# Results for sheets that contain selenium: electron affinity and ionisation energy

Below are 9 sheets that contain selenium, each with its electron affinity and ionisation energy as calculated with SCAN in VASP. The crystal structures come from a prior relaxation with PBEsol.

<table>
<tr><th>crystal</th><th>electron affinity (eV)</th><th>ionisation energy (eV)</th></tr>
<tr><td>GaIn5Te4Se2</td><td>3.777</td><td>5.694</td></tr>
<tr><td>Al6Se5S</td><td>3.852</td><td>6.210</td></tr>
<tr><td>GaIn5Te5Se</td><td>4.173</td><td>5.664</td></tr>
<tr><td>MnBi2Se4</td><td>4.470</td><td>5.394</td></tr>
<tr><td>Bi3SbSe6</td><td>4.993</td><td>5.917</td></tr>
<tr><td>GeSnSe3S</td><td>5.659</td><td>6.129</td></tr>
<tr><td>Hf2Sn2Se5S3</td><td>6.213</td><td>6.342</td></tr>
<tr><td>HfSnSe2S2</td><td>6.232</td><td>6.321</td></tr>
<tr><td>HfSnSeS3</td><td>6.282</td><td>6.426</td></tr>
</table>

Crystals with a larger electron affinity mostly have a higher ionisation energy as well. Counter to this tendency, the ionisation energy of MnBi2Se4 (5.394 eV) is lower than that of GaIn5Te4Se2 (5.694 eV), even though the electron affinity of MnBi2Se4 is larger (4.470 eV vs 3.777 eV). Among the 5 crystals that contain sulfur, the mean ionisation energy is 6.286 eV, against 5.667 eV for all other entries. Of all entries, HfSnSeS3 reaches the highest ionisation energy (6.426 eV), while MnBi2Se4 shows the lowest (5.394 eV).